Using rSCAN in GPAW 26.7.0, I worked out the minimum direct gaps for 14 crystals that contain lead, and these calculated values make up the table below. Before these calculations, the structures were relaxed using a different method, r2SCAN. The mean atomic mass was not calculated but simply worked out from each formula.

```
crystal	mean atomic mass (u)	minimum direct gap (eV)
ZrTiPb2O6 (P4mm)	64.95	3.302
ScNbPb2O6 (Amm2)	64.83	3.128
PbF3 (Fm-3m)	66.05	3.029
SnPbO3 (P4mm)	74.78	2.928
ZrHfPb2O6 (P4mm)	78.01	2.914
CsPbI3 (Pnma)	144.16	2.863
CsPbI3 (Cmcm)	144.16	2.739
CsPbI2Br (Pmmm)	134.76	2.641
CsPbBr2Cl (P4/mmm)	107.07	2.005
CsPbBr3 (cubic perovskite)	115.96	1.955
In2Pb2O5 (Ima2)	80.45	1.622
Pb6Te5Se (P2/m)	163.35	0.808
Pb2SeS (R-3m)	131.36	0.615
Pb2TeS (P4/mmm)	143.51	0.238
```

ZrTiPb2O6 comes out with the largest minimum direct gap in the table, 3.302 eV, whilst Pb2TeS has the smallest minimum direct gap, 0.238 eV. The data suggest that the mean atomic mass tends to decrease as the minimum direct gap increases, even if not every crystal follows this. CsPbI3 (Pnma) goes against this. Its minimum direct gap is larger than that of In2Pb2O5 (2.863 eV against 1.622 eV), yet its mean atomic mass is higher (144.16 u against 80.45 u). For the 5 crystals that contain oxygen, the average minimum direct gap comes to 2.779 eV, against 1.877 eV for the remaining crystals. ZrHfPb2O6 (minimum direct gap 2.914 eV) and CsPbI3 (Pnma) (minimum direct gap 2.863 eV) are nearly identical in minimum direct gap but not in mean atomic mass, which is 78.01 u and 144.16 u respectively.